Computed mean nearest-neighbour distance, minimum optical phonon frequency and density of states near the Fermi level of crystals of two elements

For 16 crystals of two elements I ran PBEsol calculations in the unnamed code. The table gives the resulting mean nearest-neighbour distance, minimum optical phonon frequency and density of states near the Fermi level.

| crystal | mean nearest-neighbour distance (Å) | min. optical phonon at Γ (cm⁻¹) | DOS within 0.2 eV of the Fermi level (states/eV per atom) |
|---|---|---|---|
| Mn8Cr (I4/mmm) | 2.380 | -136 | 1.8 |
| In2Se3 (C2/m) | 2.620 | -44 | 0.1 |
| Si3Sn (P2_1/m) | 2.415 | 32 | 0.2 |
| Th2Zn (I4/mcm) | 3.006 | 47 | 1.1 |
| InAu3 (Cu3Au type) | 2.938 | 55 | 0.3 |
| Nb3Sb2 (R-3m) | 2.854 | 58 | 0.7 |
| Al4Cu (Ccce) | 2.442 | 63 | 0.3 |
| Ag5Sn (R32) | 2.904 | 70 | 0.3 |
| Ta3Mo2 (I4/mmm) | 2.751 | 71 | 0.9 |
| Pt3Si2 (P-3m1) | 2.456 | 71 | 0.4 |
| Cr2Te3 (R-3) | 2.683 | 83 | 0.3 |
| Fe2Ir7 (P-31m) | 2.617 | 89 | 1.0 |
| Cu3Rh (Cmmm) | 2.562 | 93 | 0.7 |
| PtRu3 (Cu3Au type) | 2.686 | 135 | 1.0 |
| Ti2Pd (I4/mmm) | 2.710 | 157 | 0.6 |
| TiSi2 (Cmcm) | 2.486 | 197 | 0.3 |

The minimum optical phonon frequency ranges from -136 cm⁻¹ for Mn8Cr to 197 cm⁻¹ for TiSi2. There is no obvious link between the density of states near the Fermi level and the minimum optical phonon frequency in these data. Negative values in the table stand for imaginary frequencies. Where one appears, I take the structure to be unstable in this form.